## Films with (100) faces compared by work function, surface energy and density of states near the Fermi level

We calculate the work function, surface energy and density of states near the Fermi level of 19 films with (100) faces. We use PBE and run the calculations in GPAW. The table below shows the results.

```
crystal          crystal structure    film  work function (eV)  surface energy (J/m²)  DOS within 0.2 eV of the Fermi level (states/eV per atom)
Ti5C2N3(100)                  C2/m  13.1 Å               4.166                   3.83                                                       0.46
Cu2AuPdSn2(100)               I4mm   4.0 Å               4.308                   0.84                                                       0.45
BaNi2As2(100)               I4/mmm   8.3 Å               3.688                   0.63                                                       0.87
ZrBrCl(100)                 P4/nmm   7.0 Å               3.271                   0.05                                                       0.84
VPt4Mo(100)                   C2/m   8.4 Å               5.284                   2.25                                                       1.18
AlCuH4(100)                   Cmmm   8.8 Å               4.205                   0.90                                                       0.10
CoPtGe2(100)                Pmn2_1   3.6 Å               4.668                   1.09                                                       0.97
TaVP2(100)                    Imm2   4.9 Å               4.643                   2.69                                                       1.13
TaW(100)                      Cmmm   6.5 Å               4.022                   3.55                                                       1.54
CoAuSi2(100)                Pmn2_1   7.0 Å               4.762                   1.30                                                       0.58
RuWO4(100)                    Cmmm   3.4 Å               5.950                   1.92                                                       1.07
Ni2CuSn(100)                  Ama2   8.6 Å               4.648                   1.15                                                       0.71
MgNi2AgGe2(100)             Pmn2_1   8.1 Å               4.396                   1.06                                                       0.53
BaZn2Ga2(100)               P4/nmm   6.8 Å               3.187                   0.72                                                       0.67
LaMnFeGe2(100)               I-4m2   6.2 Å               3.666                   1.42                                                       0.73
AlNiCu(100)                   Imm2   6.9 Å               4.330                   1.84                                                       0.58
Hf3CN2(100)                   C2/m   4.9 Å               3.748                   3.49                                                       0.63
ZrHf3N4(100)                  Imm2   4.7 Å               3.746                   2.49                                                       0.66
IrO2(100)                 P4_2/mnm   4.5 Å               6.059                   1.79                                                       0.92
```

AlCuH4(100) shows the lowest density of states near the Fermi level, 0.10 states/eV per atom. TaW(100) shows the highest, 1.54 states/eV per atom. In this table the density of states near the Fermi level and the surface energy show no clear relation. Group the crystals. Those that contain copper (4 of them) average 0.46 states/eV per atom in density of states near the Fermi level. The remaining ones average 0.85 states/eV per atom.